We calculated the volume per atom, band gap and lattice parameter c of 6 crystals of space group R32 that contain silver with PBEsol, running the calculations in Quantum ESPRESSO 7.5. The table gathers the results.

```
crystal    volume per atom (Å³)  band gap (eV)    c (Å)
KTa2AgO6                 12.391          2.105  13.7800
LiTa2AgO6                11.378          1.964  13.7799
LiNb2AgO6                11.326          1.335  13.7875
Ta2CuAgO6                11.399          0.787  14.0329
Mg5Ag                    20.402          0.000  14.8351
AgP2HO6                   7.958          0.000  12.2438
```

A crystal with a larger volume per atom will, more often than not, also have a larger lattice parameter c. The trend breaks for KTa2AgO6 and LiNb2AgO6: KTa2AgO6 has a larger volume per atom (12.391 Å³, against 11.326 Å³ for LiNb2AgO6), but the lattice parameter c of KTa2AgO6 is smaller, at 13.7800 Å against 13.7875 Å. For lattice parameter c, the table runs from 12.2438 Å for AgP2HO6 up to 14.8351 Å for Mg5Ag.

Keep in mind that PBEsol tends to give band gaps that are smaller than measured values.